Elastic constant C11, transverse speed of sound and lattice parameter c of crystals of space group P6_3mc that contain tin: calculated values

I ran PBEsol calculations in GPAW 26.7.0 for 7 crystals of space group P6_3mc that contain tin, and the table gives their elastic constant C11, transverse speed of sound and lattice parameter c. Mean atomic masses are taken from the formulas and are not calculated results.

| crystal | C11 (GPa) | mean atomic mass (u) | transverse speed of sound (km/s) | c (Å) |
|---|---|---|---|---|
| KSnBi | 43 | 122 | 1.50 | 12.985 |
| CsSnAs | 48 | 109 | 1.75 | 13.684 |
| RbSnAs | 53 | 93 | 1.88 | 13.198 |
| KSnAs | 59 | 78 | 2.05 | 12.712 |
| KSnP | 68 | 63 | 2.35 | 12.650 |
| SiSn | 119 | 73 | 2.91 | 13.870 |
| NaSnN | 160 | 52 | 2.63 | 10.874 |

- Crystals with a higher transverse speed of sound mostly have a higher elastic constant C11 as well.
- An exception to this is SiSn. Its transverse speed of sound (2.91 km/s) is higher than that of NaSnN (2.63 km/s), yet its elastic constant C11 (119 GPa) is lower than the 160 GPa of NaSnN.
- The mean elastic constant C11 is 53 GPa for the 3 crystals that contain arsenic and 98 GPa for all other crystals in the table.